Computed volume per atom and density for crystals of space group Pmc2_1

For 13 crystals of space group Pmc2_1, the table gives the volume per atom and density as calculated with PBEsol in Quantum ESPRESSO.

```
crystal     volume per atom (Å³)  density (g/cm³)
Hg2TeSe                   31.797              7.9
Hg2SeS                    27.161              7.8
GaInSbP                   26.638              5.3
Ga2SbP                    23.919              5.1
AlInP2                    22.691              3.7
Al2AsP                    21.617              3.1
GaAlP2                    20.294              3.2
Ga2AsN                    16.316              5.8
Pd2SiGe                   15.206              8.6
TiPdSi2                   14.474              6.0
TiRu2MoSi2                13.925              8.0
InHgSnO4                  13.638              8.7
AlBAsN                    12.394              4.2
```

The volume per atom ranges from 12.394 Å³ for AlBAsN to 31.797 Å³ for Hg2TeSe. The volume per atom does not follow the density in any clear way here. The density of a crystal follows from its mean atomic mass in u divided by its volume per atom in Å³, times 1.6605 for a result in g/cm³. Nearly equal in density (7.9 g/cm³ and 8.0 g/cm³), Hg2TeSe and TiRu2MoSi2 differ clearly in volume per atom (31.797 Å³ and 13.925 Å³). Averaged over the 3 crystals that contain silicon, the volume per atom is 14.535 Å³, against 21.646 Å³ for the rest.